Calculated volume per atom and density of crystals that contain aluminium

The volume per atom and density of 9 crystals that contain aluminium were computed with SevenNet-0 in SevenNet. The table collects the results. The mean atomic mass is not a calculated result. It follows from the formula.

| crystal | structure | volume per atom (Å³) | mean atomic mass (u) | density (g/cm³) |
|---|---|---|---|---|
| MnAl2Ir | P4/mmm | 13.47 | 75.28 | 9.28 |
| Al4Ni3Pt | Pm | 12.86 | 59.89 | 7.73 |
| ScAlTl2F8 | I4/mmm | 16.66 | 52.72 | 5.25 |
| Ba2NbAlO6 | Fm-3m | 13.17 | 49.05 | 6.18 |
| ScAlGa6O12 | P1 | 11.08 | 34.11 | 5.11 |
| YAl2N3 | Immm | 10.88 | 30.82 | 4.70 |
| Y2Al3BN6 | Cm | 11.77 | 29.47 | 4.16 |
| AlGaO3 | R3c | 9.35 | 28.94 | 5.14 |
| Al6PN5 | Cm | 11.96 | 21.91 | 3.04 |

The density is highest for MnAl2Ir and lowest for Al6PN5. In general, a higher density goes with a higher mean atomic mass, with some exceptions. The tendency does not hold for AlGaO3 and YAl2N3. Although the density of AlGaO3 is higher (5.14 g/cm³ against 4.70 g/cm³), its mean atomic mass is lower (28.94 u against 30.82 u). The lower density of YAl2N3 relative to AlGaO3 comes from the room its atoms take up. Its volume per atom is 10.88 Å³, compared with 9.35 Å³ for AlGaO3. This outweighs the higher mean atomic mass of YAl2N3. Crystals that contain nitrogen (3 of them) have a mean density of 3.97 g/cm³, compared with 6.45 g/cm³ for the others.